### Calculated electron affinity, ionisation energy and band gap of films with (110) faces that contain tellurium

Here we look at 10 films with (110) faces that contain tellurium. Their electron affinity, ionisation energy and band gap, given in the table, come from calculations with PBE carried out in GPAW. The crystal structures used here had been relaxed beforehand with another method, PBEsol.

```json
[
  {"crystal": "InTe(110)", "crystal structure": "C2/m", "film": "8.3 Å", "electron affinity (eV)": 4.7, "ionisation energy (eV)": 5.2, "band gap (eV)": 0.43},
  {"crystal": "HgTe(110)", "crystal structure": "zinc blende", "film": "9.2 Å", "electron affinity (eV)": 4.2, "ionisation energy (eV)": 4.9, "band gap (eV)": 0.69},
  {"crystal": "Hg2TeSe(110)", "crystal structure": "Pmc2_1", "film": "7.7 Å", "electron affinity (eV)": 4.3, "ionisation energy (eV)": 5.0, "band gap (eV)": 0.70},
  {"crystal": "Pb3TeSe2(110)", "crystal structure": "I4/mmm", "film": "12.5 Å", "electron affinity (eV)": 3.6, "ionisation energy (eV)": 4.3, "band gap (eV)": 0.73},
  {"crystal": "PbTe(110)", "crystal structure": "rock salt", "film": "18.2 Å", "electron affinity (eV)": 3.7, "ionisation energy (eV)": 4.5, "band gap (eV)": 0.75},
  {"crystal": "SiTe2(110)", "crystal structure": "I-42d", "film": "20.0 Å", "electron affinity (eV)": 4.2, "ionisation energy (eV)": 5.1, "band gap (eV)": 0.94},
  {"crystal": "BeTe(110)", "crystal structure": "zinc blende", "film": "5.9 Å", "electron affinity (eV)": 4.3, "ionisation energy (eV)": 5.4, "band gap (eV)": 1.11},
  {"crystal": "CdTe(110)", "crystal structure": "zinc blende", "film": "9.2 Å", "electron affinity (eV)": 3.7, "ionisation energy (eV)": 5.2, "band gap (eV)": 1.55},
  {"crystal": "ZnCdTe2(110)", "crystal structure": "I-42d", "film": "8.9 Å", "electron affinity (eV)": 3.6, "ionisation energy (eV)": 5.2, "band gap (eV)": 1.65},
  {"crystal": "ZnTe(110)", "crystal structure": "zinc blende", "film": "10.7 Å", "electron affinity (eV)": 3.3, "ionisation energy (eV)": 5.1, "band gap (eV)": 1.84}
]
```

- The electron affinity ranges from 3.3 eV for ZnTe(110) up to 4.7 eV for InTe(110).
- If we order the crystals by electron affinity, the band gap mostly decreases along the list, so a larger electron affinity tends to come with a smaller band gap.
- One exception is BeTe(110) compared with Pb3TeSe2(110). Its electron affinity of 4.3 eV exceeds the 3.6 eV of Pb3TeSe2(110), while its band gap of 1.11 eV is larger than the 0.73 eV of Pb3TeSe2(110).